All 9 point defects in crystals that contain tantalum in the table were run through VASP 6.6.1 with PBE+D3(BJ) to obtain their substitution energy, distance to the site's neighbours and density of states near the Fermi level.

| crystal | crystal structure | defect | substitution energy (eV) | mean distance to neighbours (Å) | DOS within 0.4 eV of the Fermi level (states/eV per atom) |
|---|---|---|---|---|---|
| TaS2 | CdI2 type | Cl-doped, cell of 27 atoms | −0.53 | 2.623 | 0.33 |
| TaNbSe2S2 | P3m1 | As-doped, cell of 24 atoms | 2.05 | 2.565 | 0.60 |
| Ta2Se3S | P3m1 | Br-doped, cell of 24 atoms | −0.56 | 2.697 | 0.54 |
| TaMoTe2S2 | P-6m2 | Br-doped, cell of 24 atoms | −1.09 | 2.626 | 0.44 |
| HfTaSe4 | P-6m2 | Br-doped, cell of 24 atoms | −0.69 | 2.765 | 0.55 |
| TaWSe2S2 | P3m1 | Nb-doped, cell of 36 atoms | −0.09 | 2.516 | 0.35 |
| TaWSeS3 | P3m1 | V-doped, cell of 24 atoms | 0.28 | 2.390 | 0.32 |
| TaWSe4 | P-6m2 | S-doped, cell of 24 atoms | −0.48 | 2.423 | 0.36 |
| TaMoSe2S2 | P-6m2 | Cl-doped, −3% biaxial strain in the (0001) plane, cell of 24 atoms | 0.93 | 2.482 | 0.57 |

The highest substitution energy in the table belongs to As-doped TaNbSe2S2 (2.05 eV), the lowest substitution energy to Br-doped TaMoTe2S2 (−1.09 eV). Crystals with a larger distance to the site's neighbours tend to have a lower substitution energy, though not in every case. An exception is As-doped TaNbSe2S2 against S-doped TaWSe4. Its distance to the site's neighbours is larger (2.565 Å against 2.423 Å), yet its substitution energy is higher (2.05 eV against −0.48 eV). Neutral defects throughout, and the energies assume atoms are exchanged with the pure elements.